### Crystals that contain boron: minimum direct gaps

The table lists 10 crystals that contain boron together with their minimum direct gaps, as calculated with HSE06@PBE in GPAW. For the geometry, we relied on structures relaxed earlier with PBEsol. The mean atomic mass is not a calculated result. It follows directly from the formula.

```
crystal	structure	mean atomic mass (u)	minimum direct gap (eV)
CsBSe3	P2_1/c	76.13	2.7
LuBS3	R-3c	56.39	3.6
Al3GaB2As6	P31m	51.82	1.3
LuBO3	R-3c	46.76	7.5
SiPbB2O6	R-3	35.29	6.1
CsBe2BO3F2	R32	27.53	7.9
GaB2PN2	P3m1	25.06	1.7
Al2GaBN4	Pm	23.82	5.1
BP	wurtzite	20.89	3.6
B3PN2	I-4m2	15.24	2.5
```

At the top end of the minimum direct gap column is CsBe2BO3F2 (7.9 eV), and at the bottom end is Al3GaB2As6 (1.3 eV). We see no clear relation between the minimum direct gap and the mean atomic mass in this table. For the 3 crystals that contain oxygen, the minimum direct gap comes to 7.2 eV on average, against 2.9 eV for the remaining ones.